**Table of gap between filled and empty levels and maximum atomic spin moment for point defects in crystals that contain tin**

Listed here are 18 point defects in crystals that contain tin together with their gap between filled and empty levels and maximum atomic spin moment, which were obtained from PBEsol calculations in CP2K. For every crystal, the structure entering these calculations had first been relaxed with r2SCAN.

| crystal | crystal structure | defect | gap between filled and empty levels (eV) | max. spin moment of an atom (μB) |
|---|---|---|---|---|
| CaSnO3 | R-3 | Ga-doped, cell of 40 atoms | 0.000 | 0.13 |
| Cd6SnO8 | Fm-3m | O interstitial, cell of 31 atoms | 0.000 | 0.00 |
| Ge3SnO8 | Cmmm | P-doped, cell of 24 atoms | 0.000 | 0.40 |
| Zn4SiSnO8 | F-43m | P-doped, cell of 56 atoms | 0.000 | 0.60 |
| HfSn3O8 | Cmmm | Sn vacancy (site 2 of 2), cell of 23 atoms | 0.000 | 0.00 |
| Sn3N4 | Fd-3m | Ga-doped, cell of 28 atoms | 0.000 | 0.14 |
| TiSn3S8 | R-3m | P-doped, cell of 24 atoms | 0.029 | 0.70 |
| SiSn6O8 | F-43m | Ga-doped, cell of 30 atoms | 0.048 | 0.64 |
| SiGe4SnN8 | I-4 | In-doped, cell of 28 atoms | 0.075 | 0.47 |
| Cu2ZnSnS4 | I-4 | Fe-doped, cell of 32 atoms | 0.150 | 0.00 |
| HfSi2Ge2SnN8 | P1 | Si vacancy (site 2 of 2), cell of 27 atoms | 0.184 | 0.81 |
| BaZr2SnO6 | Pmm2 | Au-doped, cell of 40 atoms | 0.249 | 0.35 |
| Pt2SnS6 | – | Br-doped, sheet, cell of 27 atoms | 0.261 | 0.43 |
| Si2GeSnO8 | P1 | B-doped, cell of 24 atoms | 0.349 | 0.49 |
| Si2Ge3SnN8 | Pm | C-doped, cell of 28 atoms | 0.399 | 0.81 |
| HfSnO4 | Pmn2_1 | 12.5% N | 0.417 | 0.94 |
| GeSn3O8 | Pmmm | N-doped, cell of 24 atoms | 0.694 | 0.93 |
| Si3SnO8 | C2 | Si vacancy (site 1 of 2), cell of 23 atoms | 0.932 | 0.91 |

A mean maximum atomic spin moment of 0.68 μB is found for the 7 entries that contain silicon, while the remaining entries give 0.37 μB. There is a general tendency for the gap between filled and empty levels to be larger where the maximum atomic spin moment is larger.

One deviation concerns P-doped Zn4SiSnO8 and Fe-doped Cu2ZnSnS4, where the maximum atomic spin moment is larger for P-doped Zn4SiSnO8 (0.60 μB, compared with 0.00 μB for Fe-doped Cu2ZnSnS4) but the gap between filled and empty levels of P-doped Zn4SiSnO8 (0.000 eV) is smaller than that of Fe-doped Cu2ZnSnS4 (0.150 eV). Another exception concerns P-doped TiSn3S8 and Au-doped BaZr2SnO6: P-doped TiSn3S8 has the larger maximum atomic spin moment of the two (0.70 μB versus 0.35 μB), yet its gap between filled and empty levels (0.029 eV) is smaller than that of Au-doped BaZr2SnO6 (0.249 eV).